## Calculated net spin moment per atom and density of states near the Fermi level of films with (010) faces

For 11 films with (010) faces, we calculated the net spin moment per atom and density of states near the Fermi level with PBE, using the unnamed code, and collect the results in the following table.

| crystal | crystal structure | film | net moment per atom (μB) | DOS within 0.2 eV of the Fermi level (states/eV per atom) |
|---|---|---|---|---|
| Fe3Co(010) | – | 8 Å, Co at the surface | 2.409 | 0.88 |
| Fe2CoNi(010) | Cm | 7.5 Å | 1.959 | 0.96 |
| CoNi2Pd(010) | C2/m | 3.9 Å | 0.964 | 1.52 |
| FeCoB2(010) | P2_1/m | 4.5 Å | 0.302 | 0.75 |
| Zr2VCoH6(010) | Amm2 | 7.2 Å | 0.128 | 0.48 |
| MnCuAs(010) | Pnma | 3.7 Å | 1.377 | 0.80 |
| Fe6CoCu(010) | – | 8 Å, Cu at the surface | 2.169 | 0.87 |
| TiV3O8(010) | Immm | 9.7 Å | 0.250 | 0.30 |
| ZrTiFe2H2(010) | Amm2 | 6.0 Å | 0.246 | 0.62 |
| FeNi(010) | Cmmm | 21.5 Å | 1.670 | 0.81 |
| Fe2CoPt(010) | Immm | 6.4 Å | 2.002 | 1.04 |

In most cases, a larger net spin moment per atom goes together with a higher density of states near the Fermi level. A comparison of Fe6CoCu(010) with CoNi2Pd(010) runs against this tendency: Fe6CoCu(010) has a larger net spin moment per atom (2.169 μB against 0.964 μB), and yet its density of states near the Fermi level, 0.87 states/eV per atom, is lower than the 1.52 states/eV per atom of CoNi2Pd(010). Averaged over the 3 crystals that contain nickel, the density of states near the Fermi level is 1.10 states/eV per atom. For the others, the mean is 0.72 states/eV per atom.